The table lists the volume per atom and density of 9 crystals that contain bismuth, calculated with PBE in the unnamed plane-wave code. The mean atomic mass depends only on the formula and is therefore not a calculated result.

```
crystal     structure  volume per atom (Å³)  mean atomic mass (u)  density (g/cm³)
Be2Bi     cubic Laves                 16.60                    76             7.57
BeBi3        P6_3/mmc                 30.58                   159             8.63
Bi2Te2O         P-4m2                 29.66                   138             7.72
BiSbTe2S        P-6m2                 42.83                   124             4.79
Na3CuBi         Pm-3m                 42.30                    68             2.68
Be3BiAs         Pm-3m                 20.74                    62             4.98
WBi             P2_13                 20.98                   196            15.54
Sr3Bi           P-62m                 55.68                   118             3.52
BiP2         fluorite                 25.35                    90             5.92
```

The mean atomic mass and the density tend to increase together: crystals with a higher mean atomic mass mostly have a higher density. BiSbTe2S has a higher mean atomic mass than Be2Bi (124 u against 76 u), but its density is lower (4.79 g/cm³ against 7.57 g/cm³). Although the atoms of BiSbTe2S are heavier on average, BiSbTe2S is less dense than Be2Bi. This is because its volume per atom, 42.83 Å³, is larger than that of Be2Bi, 16.60 Å³, by a greater factor. WBi has the highest density (15.54 g/cm³) and Na3CuBi the lowest (2.68 g/cm³).